## Worked example: volume per atom, minimum optical phonon frequency, Debye temperature and longitudinal speed of sound of crystals of space group Pmmm

We begin with a table of 11 crystals of space group Pmmm, giving the volume per atom, minimum optical phonon frequency, Debye temperature and longitudinal speed of sound of each as calculated with MACE-MPA-0 in the program MACE 0.3.16.

| crystal | volume per atom (Å³) | min. optical phonon at Γ (cm⁻¹) | elastic Debye temperature (K) | longitudinal speed of sound (km/s) |
|---|---|---|---|---|
| MnPd2Pt2Ru3 | 14.5 | 89 | 392.5 | 5.3 |
| HfTi2CrN4 | 9.8 | 114 | 551.0 | 6.5 |
| Zr2HfSiO8 | 11.9 | -215 | 481.3 | 7.0 |
| HfTaSi2 | 16.6 | -92 | 298.8 | 4.6 |
| Zr3NbO8 | 11.2 | -200 | 570.9 | 7.7 |
| MnNi2Pt | 12.9 | 106 | 371.8 | 4.9 |
| CoNiRu2 | 12.4 | 106 | 503.9 | 6.4 |
| Ti3NbSi2Ge2 | 15.8 | 36 | 389.5 | 5.9 |
| Fe2Ni2PdPt3 | 13.7 | 86 | 349.4 | 4.8 |
| TaNb3C4 | 11.4 | 105 | 663.5 | 8.0 |
| MnFePd5Pt | 15.1 | 67 | 336.4 | 4.8 |

As a general tendency, where the Debye temperature is higher, the longitudinal speed of sound is higher too. Compare MnPd2Pt2Ru3 with Ti3NbSi2Ge2. The Debye temperature of MnPd2Pt2Ru3 is higher (392.5 K against 389.5 K), while its longitudinal speed of sound is lower (5.3 km/s against 5.9 km/s). Of all the crystals listed, TaNb3C4 has the highest Debye temperature (663.5 K) and HfTaSi2 the lowest (298.8 K).

Where a phonon frequency is listed as negative, it is in fact imaginary. Such a mode indicates that this form of the structure is unstable.